Listed below are 11 films that contain germanium together with their work function and density of states near the Fermi level, as obtained from calculations with rSCAN in GPAW. The geometries were not optimized with the present method. They had been relaxed with PBE in advance.

| crystal | crystal structure | film | work function (eV) | DOS within 0.2 eV of the Fermi level (states/eV per atom) |
|---|---|---|---|---|
| SrLaGe4(11-20) | – | 8 Å, La at the surface | 4.04 | 0.496 |
| ZrNiGe2(100) | Pmn2_1 | 7.9 Å | 4.21 | 0.494 |
| WSiGe(110) | – | 9 Å, Ge at the surface | 4.47 | 0.547 |
| TaGe2(0001) | P6_222 | 6.8 Å | 4.47 | 0.590 |
| TiVGe4(110) | F222 | 4.3 Å | 4.62 | 0.415 |
| RhGe(001) | – | 10 Å, Ge at the surface | 4.66 | 0.534 |
| NiPdSiGe(100) | Pmn2_1 | 7.0 Å | 4.68 | 0.398 |
| PtGe2(010) | Pnnm | 12.6 Å | 4.74 | 0.425 |
| Rh3Ge2Sb(001) | – | 10 Å, Sb at the surface | 4.81 | 0.481 |
| PtGe(100) | Pnma | 8.7 Å | 4.96 | 0.412 |
| Pt2SiGe(100) | Pmn2_1 | 9.1 Å | 4.96 | 0.382 |

- The density of states near the Fermi level ranges from 0.382 states/eV per atom for Pt2SiGe(100) to 0.590 states/eV per atom for TaGe2(0001).
- The data suggest an inverse link between work function and density of states near the Fermi level, in the sense that a lower density of states near the Fermi level is mostly found together with a larger work function.
- Against this tendency, TaGe2(0001) has a larger work function than SrLaGe4(11-20) (4.47 eV and 4.04 eV) but a higher density of states near the Fermi level (0.590 states/eV per atom and 0.496 states/eV per atom).
- RhGe(001) and ZrNiGe2(100) also depart from the tendency. The work function of RhGe(001) is larger (4.66 eV compared with 4.21 eV), but its density of states near the Fermi level is higher, at 0.534 states/eV per atom against 0.494 states/eV per atom for ZrNiGe2(100).